Computed lattice thermal conductivities at 300 K for crystals of space group R-3m

For 12 crystals of space group R-3m, the lattice thermal conductivities at 300 K come from calculations with PET-MAD-S 1.6 in UPET 0.3.1. The table collects them. Unlike the other columns, the mean atomic mass was not calculated. It is taken from the formula.

```
crystal  mean atomic mass (u)  lattice thermal conductivity at 300 K (W/(m K))
NaInSe2                    74                                                2
MgCdSe2                    74                                                2
KLaO2                      53                                                5
GeC                        42                                              104
YOF                        41                                                7
KYO2                       40                                                7
Ga3AlN4                    37                                               10
MgGeN2                     31                                               21
KScO2                      29                                               10
Sc3AlN4                    27                                               20
GaAl3N4                    26                                               16
B                          11                                               96
```

Crystals with a higher lattice thermal conductivity at 300 K mostly have a lower mean atomic mass. GeC and KScO2 go against this. GeC has a higher lattice thermal conductivity at 300 K (104 W/(m K) against 10 W/(m K)), yet its mean atomic mass is higher (42 u against 29 u).